The following table collects calculated values of the density of states near the Fermi level and distance to the site's neighbours for 9 point defects in crystals that contain niobium. Each value was obtained with PBE, as implemented in VASP.

| crystal | crystal structure | defect | DOS within 0.4 eV of the Fermi level (states/eV per atom) | mean distance to neighbours (Å) |
|---|---|---|---|---|
| Ta2NbC3 | Immm | 25% Mn | 0.44 | 2.1757 |
| NbSiC2 | P6_3mc | 12.5% Ga | 0.38 | 2.0696 |
| Nb3W3C5 | Cm | 20% B | 0.40 | 2.2200 |
| Nb3Mo3N4 | P4mm | 12.5% C | 0.40 | 2.1915 |
| Nb3Ga | Pm-3n | Zr-doped, cell of 32 atoms | 1.26 | 3.0514 |
| Nb2W3Mo2 | Fmm2 | 12.5% Ta | 0.59 | 2.7702 |
| Ta2NbC2 | R-3m | V-doped, cell of 35 atoms | 0.36 | 2.0734 |
| NbMo2 | Fmmm | 8.33% Ta | 0.58 | 2.7969 |
| TiNb2Mo5 | Cm | 5% Ta, −2.4% biaxial strain in the (001) plane | 0.73 | 2.9430 |

In general, the distance to the site's neighbours rises with the density of states near the Fermi level, though not in every case. The tendency does not hold for Ta2NbC3 with 25% Mn and Nb3W3C5 with 20% B. Of the two, Ta2NbC3 with 25% Mn has the higher density of states near the Fermi level, at 0.44 states/eV per atom compared with 0.40 states/eV per atom. Its distance to the site's neighbours, however, is smaller: 2.1757 Å compared with 2.2200 Å. The density of states near the Fermi level ranges from 0.36 states/eV per atom for V-doped Ta2NbC2 to 1.26 states/eV per atom for Zr-doped Nb3Ga. Among the 4 entries that contain carbon, the mean density of states near the Fermi level is 0.40 states/eV per atom. Among the other entries, it is 0.71 states/eV per atom.